## Calculated density and volume per atom of crystals of the CsCl type

Calculations with r2SCAN+rVV10 in VASP 6.6.1 gave the density and volume per atom listed here for 15 crystals of the CsCl type. No calculation is needed for the mean atomic mass, which follows from the formula.

\begin{tabular}{lrrr}
\hline
crystal & density (g/cm³) & volume per atom (Å³) & mean atomic mass (u) \\
\hline
TlBr & 7.6 & 30.89 & 142.14 \\
AlO & 3.5 & 10.19 & 21.49 \\
SnO & 7.6 & 14.75 & 67.35 \\
PbS & 8.4 & 23.73 & 119.63 \\
CdTe & 7.6 & 26.23 & 120.00 \\
LaAg & 7.5 & 27.26 & 123.39 \\
KF & 3.1 & 15.68 & 29.05 \\
KBr & 3.2 & 30.45 & 59.50 \\
GaN & 7.1 & 9.75 & 41.87 \\
LiF & 2.8 & 7.75 & 12.97 \\
HfN & 14.7 & 10.86 & 96.25 \\
PbSe & 9.0 & 26.31 & 143.09 \\
CuI & 6.6 & 23.84 & 95.22 \\
CaO & 3.8 & 12.19 & 28.04 \\
SnTe & 7.3 & 27.93 & 123.16 \\
\hline
\end{tabular}

Across the table, the mean atomic mass tends to be higher in crystals whose volume per atom is larger. KBr and PbS go against this tendency. The volume per atom of KBr is larger (30.45 Å³ against 23.73 Å³), yet its mean atomic mass is lower: 59.50 u against 119.63 u. The volume per atom hardly differs between TlBr (30.89 Å³) and KBr (30.45 Å³), while the mean atomic mass does: 142.14 u against 59.50 u. Of the crystals, 3 contain oxygen. Their mean volume per atom is 12.38 Å³, compared with 21.72 Å³ for the remainder.